The following 8 crystals of four elements were calculated with LDA. The program was Quantum ESPRESSO. The table shows their maximum atomic spin moment, density of states near the Fermi level and degree of spin polarisation near the Fermi level. The structures used here come from an earlier relaxation with r2SCAN.

| crystal | structure | max. spin moment of an atom (μB) | DOS within 0.2 eV of the Fermi level (states/eV per atom) | degree of spin polarisation (%) |
|---|---|---|---|---|
| Ba2HfRuO6 | P4/mmm | 0.26 | 0.5 | 6.2 |
| BaSc2FeO6 | R-3 | 1.59 | 0.6 | 100.0 |
| Sr2NiReO6 | I4/m | 1.35 | 0.7 | 0.2 |
| Ba2NbFeO6 | P4/mmm | 3.20 | 0.3 | 43.2 |
| ZrCr2CN2 | I4mm | 1.92 | 0.7 | 37.6 |
| Sr2NbRuO6 | P4/mmm | 0.56 | 0.3 | 13.5 |
| Ba2TaRuO6 | P4/mmm | 0.22 | 0.4 | 5.2 |
| Sr2NbFeO6 | P4/mmm | 2.93 | 0.3 | 37.7 |

- The maximum atomic spin moment spans a range from 0.22 μB for Ba2TaRuO6 to 3.20 μB for Ba2NbFeO6.
- Crystals with a higher degree of spin polarisation near the Fermi level tend to have a larger maximum atomic spin moment as well. The rule is not strict.
- Compare Ba2HfRuO6 and Sr2NiReO6. The degree of spin polarisation near the Fermi level of Ba2HfRuO6 is higher, at 6.2 % against 0.2 %. Yet its maximum atomic spin moment is smaller: 0.26 μB against 1.35 μB.
- Consider the 3 crystals that contain ruthenium. Their mean maximum atomic spin moment is 0.35 μB. The remaining crystals average 2.20 μB.